Calculated Fermi velocity and density of states near the Fermi level: crystals that contain iridium

The table below collects the Fermi velocity and density of states near the Fermi level for 14 crystals that contain iridium, computed with LDA in Elk 10.4.9. Just so it's clear where the structures come from, they had been relaxed with PBEsol beforehand, not with the method used for these values. As for the mean atomic mass, that's read straight off the formula rather than computed.

```
crystal    structure  mean Fermi velocity (×10⁵ m/s)  DOS within 0.2 eV of the Fermi level (states/eV per atom)  mean atomic mass (u)
PdIrSi2       P4/mmm                            5.03                                                        0.6                  88.7
Al2Ir         P4/mmm                            8.56                                                        0.3                  82.1
CuIr          P4/mmm                            3.45                                                        1.5                 127.9
CuIr2W        P4/mmm                            5.31                                                        0.8                 158.0
PdIr2         I4/mmm                            4.17                                                        1.3                 163.6
PdIr3     Cu3Au type                            3.72                                                        1.6                 170.8
IrRu            R-3m                            7.08                                                        0.9                 146.6
TiIr2W        P4/mmm                            4.18                                                        0.8                 154.0
Ga2IrRu      Heusler                            7.18                                                        0.3                 108.2
TiAl2Ir        I-4m2                            4.34                                                        0.5                  73.5
AlIr2W        P4/mmm                            7.78                                                        0.2                 148.8
Ga2CuIr      Heusler                            7.70                                                        0.4                  98.8
TaIr3     Cu3Au type                            6.12                                                        0.4                 189.4
TaAlCoIr        P4mm                            4.49                                                        0.6                 114.8
```

There's a trend here: go to a higher Fermi velocity and the density of states near the Fermi level tends to be lower. Not every pair fits. With 7.08 ×10⁵ m/s, IrRu has a higher Fermi velocity than TiAl2Ir (4.34 ×10⁵ m/s), and still its density of states near the Fermi level of 0.9 states/eV per atom is higher than that of TiAl2Ir, 0.5 states/eV per atom. If we take just the 3 crystals that contain palladium, their Fermi velocity averages 4.31 ×10⁵ m/s, against 6.02 ×10⁵ m/s for the other crystals. Look at IrRu and Ga2IrRu. Their Fermi velocity is nearly the same (7.08 ×10⁵ m/s, 7.18 ×10⁵ m/s), but the density of states near the Fermi level is not: 0.9 states/eV per atom for IrRu, 0.3 states/eV per atom for Ga2IrRu. If we look down the Fermi velocity column, Al2Ir has the highest Fermi velocity, 8.56 ×10⁵ m/s, while CuIr has the lowest Fermi velocity, 3.45 ×10⁵ m/s.